# Band gap, density and volume per atom calculated for crystals of space group Pm that contain nitrogen

Using VASP, we computed the band gap, density and volume per atom of 13 crystals of space group Pm that contain nitrogen at the PBEsol level. The results are listed in the table. The column for the mean atomic mass contains values derived from the chemical formulae, not from the calculations.

| crystal | band gap (eV) | density (g/cm³) | volume per atom (Å³) | mean atomic mass (u) |
|---|---|---|---|---|
| Ga2In2As3N | 0.000 | 5.788 | 21.800 | 75.98 |
| Zn3In2Si3N8 | 0.663 | 5.587 | 11.555 | 38.88 |
| AlGa7Sb2N6 | 0.000 | 5.765 | 15.168 | 52.66 |
| Ga3In3As5N | 0.000 | 5.676 | 22.969 | 78.52 |
| Ga5InAs4N2 | 0.000 | 5.717 | 19.150 | 65.93 |
| AlB3N4 | 2.582 | 3.186 | 7.521 | 14.43 |
| Mo2Sn2N5F5 | 0.222 | 4.774 | 14.767 | 42.45 |
| TaNbN2 | 0.000 | 11.140 | 11.249 | 75.47 |
| Si3Sn3N8 | 1.417 | 4.954 | 13.226 | 39.46 |
| TiNbWN3 | 0.000 | 10.121 | 10.025 | 61.11 |
| In6As4PN | 0.000 | 5.678 | 25.189 | 86.13 |
| AlGa2BAs2N2 | 0.000 | 5.054 | 14.583 | 44.39 |
| Sc3GaIn2As2N8 | 0.000 | 5.143 | 14.049 | 43.51 |

Values of the density span the interval between 3.186 g/cm³, found for AlB3N4, and 11.140 g/cm³, found for TaNbN2. For the majority of entries, a crystal whose density is higher than that of another has a smaller band gap. This trend is not without exceptions. Zn3In2Si3N8 has a higher density than AlGa2BAs2N2 (5.587 g/cm³ against 5.054 g/cm³), yet its band gap is larger (0.663 eV against 0.000 eV).